## Calculated volume per atom and density for crystals that contain hydrogen

This table reports the volume per atom and density of 9 crystals that contain hydrogen, calculated with PBEsol using ABINIT. No calculation is involved in the mean atomic mass, which follows from the composition given by the formula.

```
crystal          structure  mean atomic mass (u)  volume per atom (Å³)  density (g/cm³)
BaGaSnH               P3m1                    82                  23.3              5.8
MgHgH3F               Amm2                    41                  11.9              5.7
LaH2              fluorite                    47                  14.6              5.3
MgZnFeH6             F-43m                    17                   6.8              4.1
SrMgFeH6             F-43m                    19                   9.1              3.5
CaGaSiH               P3m1                    35                  16.5              3.5
LiSrH3    cubic perovskite                    20                  10.6              3.1
K2PdH4              I4/mmm                    27                  18.2              2.5
Al3GaH12              R-3m                    10                  11.7              1.4
```

There is a general tendency for the mean atomic mass to be higher where the density is higher. This does not hold for MgZnFeH6 compared with K2PdH4. With a higher density, 4.1 g/cm³ versus 2.5 g/cm³, MgZnFeH6 nonetheless has a lower mean atomic mass, 17 u versus 27 u. Because density equals the mean atomic mass divided by the volume per atom, K2PdH4 can be less dense than MgZnFeH6 while having heavier atoms. Each atom of K2PdH4 occupies 18.2 Å³ against 6.8 Å³, and this accounts for the difference. The crystals BaGaSnH and MgHgH3F have almost the same density, 5.8 g/cm³ and 5.7 g/cm³, but clearly different values of mean atomic mass, 82 u and 41 u. Among these crystals, BaGaSnH has the highest density, 5.8 g/cm³, and Al3GaH12 the lowest density, 1.4 g/cm³.